## Mean nearest-neighbour distance, transverse speed of sound, band gap and elastic constant C44 of crystals that contain tin

We calculate the mean nearest-neighbour distance, transverse speed of sound, band gap and elastic constant C44 of 6 crystals that contain tin with vdW-DF-cx, using SIESTA 5.4.2, and collect the results in the table below.

\begin{tabular}{lrrrr}
\hline
crystal & mean nearest-neighbour distance (Å) & transverse speed of sound (km/s) & band gap (eV) & C44 (GPa) \\
\hline
Sn2SeS (R-3m) & 2.945 & 2.4 & 0.00 & 49.5 \\
LiMgPdSn (F-43m) & 2.814 & 2.5 & 0.00 & 64.0 \\
CsSnCl3 (cubic perovskite) & 3.022 & 1.8 & 0.87 & 6.1 \\
CsSnI3 (cubic perovskite) & 3.367 & 1.4 & 0.30 & 4.7 \\
LiMgPtSn (F-43m) & 2.809 & 2.2 & 0.00 & 69.8 \\
ZnAg2SnS4 (I-42m) & 2.420 & 1.8 & 0.19 & 22.6 \\
\hline
\end{tabular}

In most cases, a higher transverse speed of sound goes together with a smaller band gap. The tendency does not hold for CsSnCl3 and CsSnI3. With 1.8 km/s against 1.4 km/s, CsSnCl3 has the higher transverse speed of sound, yet its band gap (0.87 eV) is larger than that of CsSnI3 (0.30 eV). The transverse speed of sound ranges from 1.4 km/s for CsSnI3 to 2.5 km/s for LiMgPdSn.